**Crystals that contain hydrogen: calculated maximum atomic spin moment and band gap**

Using CP2K 2026.2 at the LDA level, I obtained the maximum atomic spin moment and band gap for 6 crystals that contain hydrogen, as tabulated below. Before these calculations, I relaxed the crystal structures with a different method, PBE. I list the mean atomic mass for reference. It follows from the chemical formula rather than from the calculations.

| crystal | structure | max. spin moment of an atom (μB) | band gap (eV) | mean atomic mass (u) |
|---|---|---|---|---|
| FeHO2 | Pnma | 3.836 | 0.50 | 22 |
| ZrCoH3 | Cmcm | 0.423 | 0.00 | 31 |
| Ni2H | R-3m | 0.226 | 0.00 | 39 |
| CrH2 | fluorite | 0.987 | 0.00 | 18 |
| FeHO2 | C2/c | 3.870 | 0.45 | 22 |
| NiH2SO5 | C2/c | 1.598 | 0.83 | 19 |

The mean band gap is 0.59 eV for the 3 crystals that contain oxygen and 0.00 eV for those that do not. In general, the band gap is larger where the maximum atomic spin moment is larger, although the trend is not strict. Compare FeHO2 (C2/c) and NiH2SO5. The maximum atomic spin moment of FeHO2 (C2/c) is larger (3.870 μB against 1.598 μB), but its band gap is smaller (0.45 eV against 0.83 eV), contrary to the tendency.

Measured band gaps are usually larger than those obtained with LDA.